## Computed band gaps for crystals of space group Pbam

Calculated band gaps (method PBEsol, code unnamed) are tabulated for 6 crystals of space group Pbam. The mean atomic mass follows directly from the composition and is not a calculated quantity.

| crystal | mean atomic mass (u) | band gap (eV) |
|---|---|---|
| Mg2SnO4 | 33.0 | 2.91 |
| PbZrO3 | 69.3 | 2.68 |
| Ta2O5 | 63.1 | 2.17 |
| Pb3O4 | 97.9 | 0.93 |
| Ru5Si3 | 73.7 | 0.00 |
| Se | 79.0 | 0.00 |

Band gap and mean atomic mass mostly move in opposite directions in this set. Pb3O4 has a larger band gap than Ru5Si3, 0.93 eV against 0.00 eV, but a higher mean atomic mass, 97.9 u against 73.7 u. This runs against the trend.

Band gaps from PBEsol typically fall below experimental values.